**Manganese-doped crystals that contain oxygen and their change in volume per atom, distance to the site's neighbours and maximum atomic spin moment**

The table below lists change in volume per atom, distance to the site's neighbours and maximum atomic spin moment for 11 manganese-doped crystals that contain oxygen. All values are calculated, using PBE in VASP 6.6.1.

```
crystal	crystal structure	defect	change in volume (%)	mean distance to neighbours (Å)	max. spin moment of an atom (μB)
MgZn5O6	R3	Mn-doped, cell of 24 atoms	0.7	2.0502	4.330
MgZnCdO3	P3m1	Mn-doped, cell of 24 atoms	0.8	2.2022	4.372
NaCoO2	P6_3/mmc	Mn-doped, cell of 32 atoms	0.8	1.9609	2.311
MgZnO2	Pmn2_1	Mn-doped, cell of 32 atoms	0.5	2.0533	4.342
TiCrO4	Cmmm	Mn-doped, cell of 24 atoms	-0.4	1.9159	2.729
TiVO3	R-3	Mn-doped, cell of 40 atoms	0.6	2.1406	4.116
InFeO3	R32	Mn-doped, cell of 40 atoms	-0.2	2.0043	3.823
MgZn4O5	R3m	Mn-doped, cell of 30 atoms	0.5	2.0407	4.281
BiFeO3	R3c	Mn-doped, cell of 30 atoms	-0.3	2.0053	3.716
ScSbO4	Cmmm	Mn-doped, cell of 24 atoms	-1.2	2.0396	3.570
ScFeBi2O6	R3	Mn-doped, cell of 40 atoms	0.0	2.0713	3.954
```

Of all these crystals, Mn-doped MgZnCdO3 has the largest distance to the site's neighbours and Mn-doped TiCrO4 the smallest. The values are 2.2022 Å and 1.9159 Å. If you sort by maximum atomic spin moment, the distance to the site's neighbours mostly rises along with it. A larger maximum atomic spin moment tends to mean a larger distance to the site's neighbours. It doesn't hold for every pair. Mn-doped MgZn5O6 has a maximum atomic spin moment of 4.330 μB and Mn-doped TiVO3 one of 4.116 μB. Still, the distance to the site's neighbours of Mn-doped MgZn5O6 (2.0502 Å) is smaller than that of Mn-doped TiVO3 (2.1406 Å).